Below are the band gap and refractive index of 6 crystals that contain lithium, all calculated with r2SCAN in the unnamed plane-wave code.

| crystal | band gap (eV) | long-wavelength refractive index |
|---|---|---|
| Li3N (P6/mmm) | 1.48 | 2.26 |
| LiBiS2 (R-3m) | 1.77 | 2.95 |
| ThLi2N2 (P-3) | 2.59 | 2.51 |
| Li3VO4 (Pmn2_1) | 4.45 | 1.75 |
| LiTaO3 (R-3) | 5.00 | 1.97 |
| Li4BrCl3 (Pm-3m) | 6.85 | 1.71 |

The largest band gap belongs to Li4BrCl3 (6.85 eV), while Li3N has the smallest (1.48 eV). Crystals with a higher refractive index mostly have a smaller band gap, though not in every case. LiBiS2 doesn't follow this. Its refractive index is higher than that of Li3N (2.95 against 2.26), yet its band gap, 1.77 eV, is larger than the 1.48 eV of Li3N.